**A comparison of distance to the site's neighbours, substitution energy and density of states near the Fermi level across boron-doped crystals**

This table summarises the distance to the site's neighbours, substitution energy and density of states near the Fermi level of 9 boron-doped crystals. The values are not measured but were calculated with PBEsol in the unnamed plane-wave code.

\begin{tabular}{lrrrrr}
\hline
crystal & crystal structure & defect & mean distance to neighbours (Å) & substitution energy (eV) & DOS within 0.4 eV of the Fermi level (states/eV per atom) \\
\hline
HfWGeC & R3m & B-doped, cell of 28 atoms & 2.221 & 0.080 & 0.408 \\
Si3Sn & Cm & B-doped, cell of 24 atoms & 2.197 & 0.062 & 0.114 \\
Ta6C2N & P312 & B-doped, cell of 27 atoms & 2.196 & 0.783 & 0.350 \\
Si3Ge4Sn & Cm & B-doped, cell of 32 atoms & 2.173 & 0.682 & 0.110 \\
Si4Ge3Sn4C5 & Pm & B-doped, cell of 32 atoms & 2.144 & -1.049 & 0.118 \\
Ti2GaC & P6\_3/mmc & B-doped, cell of 32 atoms & 2.141 & 1.541 & 0.413 \\
NbO & Pm-3m & B-doped, cell of 24 atoms & 2.122 & 6.030 & 0.337 \\
NbSi5C6 & P3m1 & B-doped, cell of 48 atoms & 1.933 & 1.812 & 0.227 \\
Si4GeC3 & Pm & B-doped, cell of 32 atoms & 1.821 & 1.196 & 0.091 \\
\hline
\end{tabular}

The substitution energy is highest for B-doped NbO, at 6.030 eV, and lowest for B-doped Si4Ge3Sn4C5, at -1.049 eV. As a rule, though with some exceptions, the crystals with a higher substitution energy are those with a smaller distance to the site's neighbours.

B-doped HfWGeC departs from this tendency. Its substitution energy is higher than that of B-doped Si4Ge3Sn4C5 (0.080 eV against -1.049 eV), yet its distance to the site's neighbours is larger (2.221 Å against 2.144 Å). The 3 crystals that contain tin have a mean substitution energy of -0.102 eV, compared with 1.907 eV for the remainder. Only neutral defects are treated here, and their energies are referenced to the pure elements with which atoms are exchanged.